## Crystals that contain manganese: maximum atomic spin moment and density of states near the Fermi level

The table lists the maximum atomic spin moment and density of states near the Fermi level of 9 crystals that contain manganese, calculated with WC in FLEUR. The structures come from a prior relaxation with r2SCAN. Unlike the other columns, the mean atomic mass follows directly from the formula.

\begin{tabular}{lrrrr}
\hline
crystal & structure & max. spin moment of an atom (μB) & mean atomic mass (u) & DOS within 0.2 eV of the Fermi level (states/eV per atom) \\
\hline
MnCo2Sn & Heusler & 3.1 & 72.88 & 0.348 \\
MnFe & CsCl type & 1.8 & 55.39 & 1.235 \\
MnCu3 & Cu3Au type & 3.6 & 61.39 & 0.719 \\
MnPd & CsCl type & 4.0 & 80.68 & 0.568 \\
MnCo & CsCl type & 2.7 & 56.94 & 0.887 \\
MnAl2 & P4/mmm & 1.4 & 36.30 & 0.541 \\
Mn3Ge & Cu3Au type & 2.3 & 59.36 & 1.182 \\
MnIn2 & P4/mmm & 3.0 & 94.86 & 0.776 \\
Mn4Al5Ni & P4/mmm & 2.4 & 41.34 & 0.520 \\
\hline
\end{tabular}

The maximum atomic spin moment peaks at 4.0 μB for MnPd and bottoms out at 1.4 μB for MnAl2. The table shows a tendency for the maximum atomic spin moment to increase with the mean atomic mass. Compare MnIn2 with MnCu3: MnIn2 has the higher mean atomic mass (94.86 u versus 61.39 u) but the smaller maximum atomic spin moment (3.0 μB versus 3.6 μB).